## Calculated bulk moduli for crystals of three elements

For 7 crystals of three elements, we compute the bulk moduli with r2SCAN+D4, using the unnamed plane-wave code, and collect the results in the table below. Unlike the other columns, the mean atomic mass is not a calculated result but follows from the formula.

| crystal | structure | bulk modulus (GPa) | mean atomic mass (u) |
|---|---|---|---|
| ZnAl2O4 | spinel | 216 | 26.2 |
| CuInS2 | chalcopyrite | 76 | 60.6 |
| GaAsO4 | P3_121 | 38 | 34.8 |
| CdAl2O4 | spinel | 199 | 32.9 |
| HgCr2O4 | spinel | 185 | 52.7 |
| Ti4AlN3 | P6_3/mmc | 215 | 32.6 |
| TlMnCl3 | cubic perovskite | 42 | 73.1 |

Crystals with a higher bulk modulus tend to have a lower mean atomic mass. CuInS2 does not follow this trend. Its bulk modulus is higher than that of GaAsO4 (76 GPa against 38 GPa), but its mean atomic mass is higher (60.6 u against 34.8 u). For the bulk modulus, we find a mean of 210 GPa among the 3 crystals that contain aluminium and a mean of 85 GPa among the others.